Calculations with PET-OMAD-S in UPET 0.3.1 give the longitudinal speed of sound, Debye temperature and bulk modulus for each of the 12 crystals that contain indium in the table.

| crystal | structure | longitudinal speed of sound (km/s) | elastic Debye temperature (K) | bulk modulus (GPa) |
|---|---|---|---|---|
| InBi | P4/mmm | 2.47 | 103.7 | 47 |
| In7CuAu4 | P-43m | 2.89 | 118.0 | 73 |
| Sr2Zn4InTl | R-3m | 2.96 | 177.9 | 41 |
| GaInSeS | P2_1 | 3.22 | 223.2 | 30 |
| GaIn3Te3Se | Cm | 3.23 | 182.7 | 46 |
| LuYIn6 | P4/mmm | 3.35 | 200.9 | 61 |
| Y3In2Ag | P-3m1 | 3.42 | 164.0 | 61 |
| Al2In2SbAs2P | C2 | 4.56 | 276.9 | 59 |
| AlInP2 | P3m1 | 5.66 | 357.1 | 73 |
| Ti4Al3In | Cmmm | 6.27 | 464.6 | 109 |
| ScGaInN3 | P2_1/m | 6.98 | 574.3 | 196 |
| Y2ScInN4 | P4mm | 7.11 | 584.8 | 169 |

The longitudinal speed of sound mostly follows the Debye temperature: crystals with a higher Debye temperature generally show a higher longitudinal speed of sound. Not every pair follows the tendency. GaInSeS has the higher Debye temperature (223.2 K, compared with 164.0 K for Y3In2Ag), yet its longitudinal speed of sound is lower (3.22 km/s, compared with 3.42 km/s). With 584.8 K, the Debye temperature of Y2ScInN4 is the highest in the table. The Debye temperature of InBi, 103.7 K, is the lowest.

The calculations say nothing about whether all of these crystals can be made. Some of them have so far only been described on paper.